### Minimum direct gap, effective hole mass and mean nearest-neighbour distance for a set of crystals that contain magnesium

This table summarizes minimum direct gap, effective hole mass and mean nearest-neighbour distance of 12 crystals that contain magnesium, as computed at the LDA level with CP2K 2026.2.

```
crystal       structure  minimum direct gap (eV)  hole mass (mₑ)  mean nearest-neighbour distance (Å)
MgCN2              R-3m                    4.501           1.263                                 1.46
MgZrB2O6            R-3                    4.396           1.970                                 1.52
MgAs2O6            C2/m                    2.722           2.982                                 1.73
Mg3Zn2O5           R-3m                    2.391           1.161                                 2.10
Mg3Cd2O5           Immm                    1.761           1.461                                 2.13
MgSiAs2          Pna2_1                    1.668           0.279                                 2.39
MgSiAs2           I-42d                    1.400           0.224                                 2.41
MgCd2S3          P6_3mc                    1.401           0.390                                 2.48
MgAlGa3CdSe8        R3m                    0.555           0.623                                 2.56
CaMg2As2          P-3m1                    1.624           0.229                                 2.70
NaMgAs           P4/nmm                    0.995           0.240                                 2.74
MgPb2Se3          P-3m1                    0.362           0.152                                 2.88
```

Across the set, effective hole mass spans 0.152 mₑ (MgPb2Se3) to 2.982 mₑ (MgAs2O6). Crystals with a larger effective hole mass tend to have a smaller mean nearest-neighbour distance.

This does not hold for MgAs2O6 and MgCN2: MgAs2O6 has the larger effective hole mass (2.982 mₑ against 1.263 mₑ), but its mean nearest-neighbour distance is larger (1.73 Å against 1.46 Å). On average, effective hole mass is 1.893 mₑ for the 4 crystals that contain oxygen and 0.425 mₑ for the rest.